Given below: ionisation energy and electron affinity of 7 films with (001) faces. All values were calculated with PBE+D3(BJ), using CP2K. Structural relaxation was done separately, with PBEsol.

```
crystal        crystal structure              film  ionisation energy (eV)  electron affinity (eV)
SiGeO4(001)                 P2_1            14.1 Å                    8.03                    5.15
LuGaO3(001)                 C2/m             6.0 Å                    6.42                    4.39
LiAgF4(001)               P2_1/c             8.1 Å                    9.08                    7.86
GeSnO4(001)              P-42_1m            18.3 Å                    5.70                    5.64
Sn(001)                  diamond  13.1 Å, H-capped                    4.52                    4.05
Mg3Zn2O5(001)               Immm             7.5 Å                    4.06                    3.10
Cd2P3I(001)                 C2/c             7.4 Å                    4.76                    4.52
```

Of all entries, LiAgF4(001) has the largest electron affinity and Mg3Zn2O5(001) the smallest: 7.86 eV and 3.10 eV. The electron affinity tends to be larger where the ionisation energy is higher. Counterexample: SiGeO4(001) and GeSnO4(001). Ionisation energy: 8.03 eV and 5.70 eV. Electron affinity: 5.15 eV and 5.64 eV. So SiGeO4(001) has the higher ionisation energy and yet the smaller electron affinity.